### Table of point defects in crystals that contain gallium with their computed density of states near the Fermi level, distance to the site's neighbours, change in volume per atom and substitution energy

Each row is one of 6 point defects in crystals that contain gallium, and the columns give the density of states near the Fermi level, distance to the site's neighbours, change in volume per atom and substitution energy. The numbers are calculated, using r2SCAN as implemented in the unnamed code.

\begin{tabular}{lrrrrrr}
\hline
crystal & crystal structure & defect & DOS within 0.4 eV of the Fermi level (states/eV per atom) & mean distance to neighbours (Å) & change in volume (\%) & substitution energy (eV) \\
\hline
MgGa3Ni4 & R-3m & Al-doped, cell of 32 atoms & 0.470 & 2.47 & -0.2 & -0.57 \\
Al2GaCo3 & P4/mmm & Hg-doped, cell of 24 atoms & 0.459 & 2.56 & 2.8 & 2.45 \\
HfGaNi & P-62m & Zn-doped, cell of 27 atoms & 0.387 & 2.53 & -0.1 & 0.61 \\
GaInSb2 & Cm & Al-doped, cell of 32 atoms & 0.363 & 2.91 & 0.0 & 0.06 \\
Ti2GaC & P6\_3/mmc & Si-doped, cell of 32 atoms & 0.342 & 2.92 & -0.7 & -0.15 \\
GaIn2Sb3 & P3m1 & Sn-doped, cell of 24 atoms & 0.124 & 2.90 & 2.6 & 0.77 \\
\hline
\end{tabular}

The change in volume per atom spans from -0.7 % for Si-doped Ti2GaC up to 2.8 % for Hg-doped Al2GaCo3. If you sort by change in volume per atom, the substitution energy tends to climb along with it. It is a tendency, not a strict rule. One pair that breaks the pattern is Al-doped MgGa3Ni4 and Si-doped Ti2GaC. The change in volume per atom of Al-doped MgGa3Ni4 is -0.2 % and that of Si-doped Ti2GaC is -0.7 %, yet the substitution energy of Al-doped MgGa3Ni4, -0.57 eV, is lower than the -0.15 eV of Si-doped Ti2GaC.

The defects are neutral, and their energies are for atoms exchanged with the pure elements.